The table below lists the electron affinity, ionisation energy, mean nearest-neighbour distance and minimum direct gap of 8 sheets that contain hafnium, calculated with r2SCAN+D3(BJ) in VASP.

| crystal | form | electron affinity (eV) | ionisation energy (eV) | mean nearest-neighbour distance (Å) | minimum direct gap (eV) |
|---|---|---|---|---|---|
| HfS3 | 3 layers | 4.75 | 6.196 | 2.32 | 1.475 |
| Hf3Te2Se3S | single layer | 4.75 | 5.092 | 2.67 | 0.482 |
| HfTeSe | 2 layers | 4.77 | 4.924 | 2.74 | 0.962 |
| HfS2 | single layer | 5.04 | 6.703 | 2.54 | 2.437 |
| ZrHf2Se6 | 2 layers | 5.07 | 5.902 | 2.67 | 0.920 |
| HfPtS4 | 2 layers | 5.28 | 6.445 | 2.42 | 1.413 |
| Zr2HfTiSe8 | 2 layers | 5.38 | 5.763 | 2.63 | 0.386 |
| HfSn2S6 | single layer | 5.53 | 6.948 | 2.55 | 1.909 |

As a general tendency, rather than a rule, the crystals with a higher ionisation energy are those with a smaller mean nearest-neighbour distance. HfSn2S6 departs from this tendency: its ionisation energy is higher than that of HfS3 (6.948 eV against 6.196 eV), yet its mean nearest-neighbour distance is larger (2.55 Å against 2.32 Å). The largest mean nearest-neighbour distance in the table belongs to HfTeSe, at 2.74 Å, while the smallest is that of HfS3, at 2.32 Å.